# Work function and density of states near the Fermi level of sheets that contain sulfur

Using PBEsol in CP2K, the work function and density of states near the Fermi level were calculated for 12 sheets that contain sulfur, and the results are tabulated below. Before the calculations, the structures were relaxed using PBE+D3(BJ).

| crystal | form | work function (eV) | DOS within 0.2 eV of the Fermi level (states/eV per atom) |
|---|---|---|---|
| ReSeS | 2 layers | 4.142 | 0.60 |
| ReWMo2S8 | 2 layers | 4.306 | 0.40 |
| NbWSe2S2 | single layer | 5.572 | 0.41 |
| TaNbPdS6 | single layer | 5.671 | 0.16 |
| TaMoSe2S2 | single layer | 5.678 | 0.60 |
| NbSeS | 4 layers | 5.757 | 0.86 |
| NbWMoS6 | single layer | 5.896 | 0.37 |
| HfVS4 | single layer | 5.919 | 0.46 |
| NbWS4 | 2 layers | 6.028 | 0.47 |
| TaS2 | turned 180°, S over S | 6.043 | 0.73 |
| NbMoS4 | 2 layers | 6.122 | 0.49 |
| TiMoS4 | single layer | 6.237 | 0.55 |

The density of states near the Fermi level does not follow the work function in any clear way here. The density of states near the Fermi level of NbSeS is the highest in the table, at 0.86 states/eV per atom, and that of TaNbPdS6 the lowest, at 0.16 states/eV per atom. A similar work function does not mean a similar density of states near the Fermi level. For TaNbPdS6 and TaMoSe2S2 the work function is 5.671 eV and 5.678 eV, but the density of states near the Fermi level is 0.16 states/eV per atom and 0.60 states/eV per atom.